Calculated mean nearest-neighbour distance and density are given here for 9 crystals of two elements. The method is r2SCAN+SOC, and the program is VASP 6.6.1. No calculation enters the mean atomic mass. It is fixed by the composition.

| crystal | mean nearest-neighbour distance (Å) | mean atomic mass (u) | density (g/cm³) |
|---|---|---|---|
| TlCl (zinc blende) | 3.077 | 119.91 | 4.44 |
| PbS (zinc blende) | 2.855 | 119.63 | 5.54 |
| HgS (zinc blende) | 2.565 | 116.33 | 7.43 |
| PbS (NiAs type) | 2.993 | 119.63 | 7.45 |
| Ni3Sn4 (C2/m) | 2.580 | 92.99 | 8.73 |
| GaRh (CsCl type) | 2.603 | 86.32 | 10.56 |
| AgRu (CsCl type) | 2.710 | 104.47 | 11.32 |
| Pd3Pt (Cu3Au type) | 2.770 | 128.59 | 14.20 |
| Au3Pt (Cu3Au type) | 2.878 | 196.50 | 19.35 |

Of the crystals in the table, TlCl has the largest mean nearest-neighbour distance, at 3.077 Å. The smallest mean nearest-neighbour distance belongs to HgS, at 2.565 Å. Where the mean atomic mass is higher, the mean nearest-neighbour distance is usually larger too. The tendency fails for Pd3Pt and PbS (NiAs type). The mean atomic mass is 128.59 u for Pd3Pt and 119.63 u for PbS (NiAs type). The mean nearest-neighbour distance is 2.770 Å for Pd3Pt and 2.993 Å for PbS (NiAs type), so that of Pd3Pt is smaller.